A table of mean nearest-neighbour distance and surface energy for films with (11-20) faces that contain arsenic

What follows is a table of 13 films with (11-20) faces that contain arsenic together with their mean nearest-neighbour distance and surface energy. The values are not measured but calculated, using PET-OMat-S as implemented in UPET 0.3.1.

\begin{tabular}{lrrrr}
\hline
crystal & crystal structure & film & mean nearest-neighbour distance (Å) & surface energy (J/m²) \\
\hline
Ni2AsI(11-20) & P-6m2 & 5.6 Å & 2.39 & 0.290 \\
In5Sb3As2(11-20) & R3m & 4.5 Å & 2.73 & 0.305 \\
CaAl2InAs(11-20) & P3m1 & 6.6 Å & 2.70 & 0.378 \\
InAs(11-20) & wurtzite & 6.4 Å & 2.66 & 0.425 \\
GaInAs2(11-20) & R3m & 8.4 Å & 2.53 & 0.445 \\
Ga5As4P(11-20) & R3m & 4.0 Å & 2.40 & 0.458 \\
Al4GaSb2As3(11-20) & R3m & 8.4 Å & 2.51 & 0.550 \\
Al2Ga2SbAs3(11-20) & R3m & 6.2 Å & 2.50 & 0.588 \\
BaMg2As2(11-20) & P-3m1 & 11.2 Å & 2.79 & 0.625 \\
Al3Ga2As5(11-20) & R3m & 6.0 Å & 2.47 & 0.683 \\
AlB2AsP2(11-20) & P3m1 & 7.0 Å & 2.02 & 0.892 \\
TiAs(11-20) & NiAs type & 9.0 Å & 2.53 & 1.263 \\
Ta2AsP(11-20) & P-6m2 & 6.6 Å & 2.51 & 2.049 \\
\hline
\end{tabular}

- If one sets the mean nearest-neighbour distance against the surface energy, no consistent pattern emerges for these crystals.
- A mean surface energy of 1.133 J/m² is found for the 3 crystals that contain phosphorus, and of 0.555 J/m² for the rest.
- The highest surface energy in the table belongs to Ta2AsP(11-20) and the lowest to Ni2AsI(11-20), the two values being 2.049 J/m² and 0.290 J/m².